For 10 point defects in crystals that contain germanium, the table shows maximum shift of a host atom and maximum gap near the Fermi level. These are results of rVV10 calculations run in the unnamed plane-wave code.

<table>
<tr><th>crystal</th><th>crystal structure</th><th>defect</th><th>max. shift of a host atom (Å)</th><th>max. gap near the Fermi level (eV)</th></tr>
<tr><td>GeSb2S4</td><td>R3m</td><td>O interstitial, cell of 29 atoms</td><td>1.08</td><td>0.4</td></tr>
<tr><td>GeSb2Te2Se2</td><td>R3m</td><td>H interstitial, cell of 29 atoms</td><td>0.49</td><td>0.3</td></tr>
<tr><td>GeSe</td><td>Pnma</td><td>Ge vacancy, +2% biaxial strain in the (100) plane, cell of 31 atoms</td><td>0.36</td><td>1.1</td></tr>
<tr><td>GeBiSbS4</td><td>R3m</td><td>Cu interstitial, cell of 29 atoms</td><td>0.26</td><td>0.2</td></tr>
<tr><td>GeBi2Te4</td><td>R-3m</td><td>Ge interstitial, cell of 29 atoms</td><td>0.26</td><td>0.5</td></tr>
<tr><td>GeSnO4</td><td>P-3m1</td><td>Ge vacancy, cell of 23 atoms</td><td>0.22</td><td>1.0</td></tr>
<tr><td>GeSb2Se4</td><td>R3m</td><td>Ge vacancy, cell of 27 atoms</td><td>0.21</td><td>0.3</td></tr>
<tr><td>GeBi4Te7</td><td>P-3m1</td><td>Ge-on-Bi antisite (site 1 of 2), cell of 36 atoms</td><td>0.15</td><td>0.3</td></tr>
<tr><td>GeSnSe2</td><td>Pmc2_1</td><td>Ge-on-Sn antisite, cell of 32 atoms</td><td>0.12</td><td>0.7</td></tr>
<tr><td>ScGe2SbTe5</td><td>P3m1</td><td>Ge-on-Sb antisite, cell of 36 atoms</td><td>0.09</td><td>0.5</td></tr>
</table>

The O interstitial in GeSb2S4 has the largest maximum shift of a host atom in the table, at 1.08 Å, and the Ge-on-Sb antisite in ScGe2SbTe5 the smallest, at 0.09 Å. In this set, the maximum shift of a host atom does not follow the maximum gap near the Fermi level in any clear way.